# Results for crystals that contain tungsten: mean nearest-neighbour distance and net spin moment per atom

For 7 crystals that contain tungsten, the mean nearest-neighbour distance and net spin moment per atom come from calculations with PBE in VASP. The table collects them. The mean atomic mass is not a result of the calculations. It follows from the formula.

| crystal | mean atomic mass (u) | mean nearest-neighbour distance (Å) | net moment per atom (μB) |
|---|---|---|---|
| HfCrWC3 (P3m1) | 75 | 2.1641 | 0.3 |
| MnCo4W3P4 (Pm) | 81 | 2.2802 | 0.3 |
| TaCo6W (P-6m2) | 90 | 2.4849 | 0.2 |
| CrGa8W (C2/m) | 79 | 2.6694 | 0.2 |
| Ti2VWO8 (Pmmm) | 38 | 1.9692 | 0.2 |
| VWO5 (Cc) | 45 | 1.8201 | 0.1 |
| ZrMnOsW (I-4m2) | 130 | 2.7317 | 0.0 |

Crystals with a larger mean nearest-neighbour distance mostly have a higher mean atomic mass as well. CrGa8W and MnCo4W3P4 go against this. CrGa8W has a larger mean nearest-neighbour distance (2.6694 Å against 2.2802 Å), yet its mean atomic mass is lower (79 u against 81 u). ZrMnOsW has the largest mean nearest-neighbour distance in the table, 2.7317 Å. VWO5 has the smallest, 1.8201 Å.